### Table: Young's modulus and Poisson's ratio of crystals of space group P4/mmm that contain palladium

This table gives calculated values of the Young's modulus and Poisson's ratio for 20 crystals of space group P4/mmm that contain palladium. All calculations were carried out with EAM in LAMMPS 22 Jul 2025.

```
crystal     Young's modulus (GPa)  Poisson's ratio
Fe9CoPd2                    188.6             0.33
CoNi6Pd                     185.1             0.32
FeNi6Pd                     174.4             0.32
Fe8Co7Pd                    171.4             0.34
Fe3Pd4Pt                    165.5             0.35
FeCoPd2                     159.9             0.36
Fe4CoPd5                    154.1             0.36
Fe2PdPt                     151.8             0.37
CoNi2Pd                     149.3             0.34
FePd3                       147.9             0.37
FeNi2Pd                     140.1             0.34
FeAuPd6                     134.4             0.38
NiPd                        134.1             0.36
FeAgPd6                     133.6             0.38
Fe4Ni2PdPt                  127.3             0.36
Fe2NiPd                     127.0             0.36
Fe6PdPt                     117.1             0.37
AgPd                        109.5             0.37
NiAu2Pd                     109.3             0.39
ZrCu2Pd                      95.6             0.39
```

The Young's modulus ranges from 95.6 GPa for ZrCu2Pd to 188.6 GPa for Fe9CoPd2. The Young's modulus and the Poisson's ratio broadly move in opposite directions. A crystal with a higher Young's modulus will usually have a lower Poisson's ratio, though not always. Compare FeCoPd2 with FeNi2Pd: FeCoPd2 has the higher Young's modulus (159.9 GPa against 140.1 GPa) but the higher Poisson's ratio (0.36 against 0.34). The same is true of Fe2PdPt and NiPd. With a Young's modulus of 151.8 GPa, Fe2PdPt sits above NiPd at 134.1 GPa, yet the Poisson's ratio of Fe2PdPt (0.37) is higher than that of NiPd (0.36). For the 6 crystals that contain cobalt, the mean Young's modulus comes to 168.1 GPa. For all other crystals it is 133.4 GPa.